## Calculated values of minimum optical phonon frequency and Young's modulus for crystals that contain tantalum

This table collects our PET-OMAD-S results for the minimum optical phonon frequency and Young's modulus of 18 crystals that contain tantalum. We run all calculations in UPET.

```
crystal	structure	min. optical phonon at Γ (cm⁻¹)	Young's modulus (GPa)
Li2TaPO6	P4/m	-513	323
TiTaNb2	Heusler	121	55
ZrTaWSi6	P2	120	287
TiTaAl6	C2/m	145	206
TiTaRe2	Pmmm	105	237
TaNb3Bi2As2	Cm	79	169
Ta2SbPS2	Cm	69	133
Ta2VMoC2	P3m1	56	267
Ta4MoC5	C2/m	-50	402
TaNb5As6	P-6m2	63	223
TaAl2PO8	P2	180	291
TaNbNi2	P4/mmm	116	177
TiTaC2	P4/mmm	228	424
TaSi5C6	P3m1	57	255
TaNb2P3	Cc	115	251
TaMoN2	P4/mmm	-342	257
Ta2Mo	Fmmm	85	124
HfTaWN3	P3m1	101	288
```

In this table, Young's modulus and minimum optical phonon frequency show no clear relation. Averaged over the 4 crystals that contain carbon, the Young's modulus is 337 GPa, against 216 GPa for the remaining crystals. Negative values in the phonon table stand for imaginary frequencies. They tell us that this form of the structure is not stable.